## Results for crystals of four elements: densities of states near the Fermi level

PBE calculations in FLEUR MaX-R8.1 give the densities of states near the Fermi level shown below for 18 crystals of four elements. The mean atomic mass is not a calculated result but follows from the formula.

```
crystal             mean atomic mass (u)  DOS within 0.2 eV of the Fermi level (states/eV per atom)
MgCdSn2Se4 (Cmmm)                     86                                                       0.15
FeNiPdPt (Pmmm)                      104                                                       0.84
LaTiBi2O6 (P3m1)                      70                                                       0.36
PdPtSiGe (Pm)                        101                                                       0.26
Al5Cu3AgAu (Cm)                       63                                                       0.23
GaAgTeSe (P4/mmm)                     96                                                       0.44
Sr2RuSnO6 (P4/mmm)                    49                                                       0.31
Ni2Pt2Si3Ge (Pm)                      83                                                       0.28
MnZnAlCu (P4mm)                       53                                                       0.43
CdHgSbCl (P3m1)                      118                                                       0.23
PdPtAsI (P3m1)                       126                                                       0.63
NiSnPF (P4/mmm)                       57                                                       1.08
TaNb2VC2 (Cm)                         74                                                       0.38
ZrHf2MoN4 (Pmm2)                      75                                                       0.35
TiCuRuW (P4mm)                        99                                                       0.48
TiNi3Ru3W (Pmm2)                      89                                                       0.96
InBSbAs (Pmm2)                        81                                                       0.49
LiLu2ZnIn2 (P-6m2)                   109                                                       0.77
```

The density of states near the Fermi level spans from 0.15 states/eV per atom for MgCdSn2Se4 to 1.08 states/eV per atom for NiSnPF. Sorting by the mean atomic mass gives no clear trend in the density of states near the Fermi level. Averaged over the 4 crystals that contain nickel, the density of states near the Fermi level is 0.79 states/eV per atom. For the rest it is 0.39 states/eV per atom.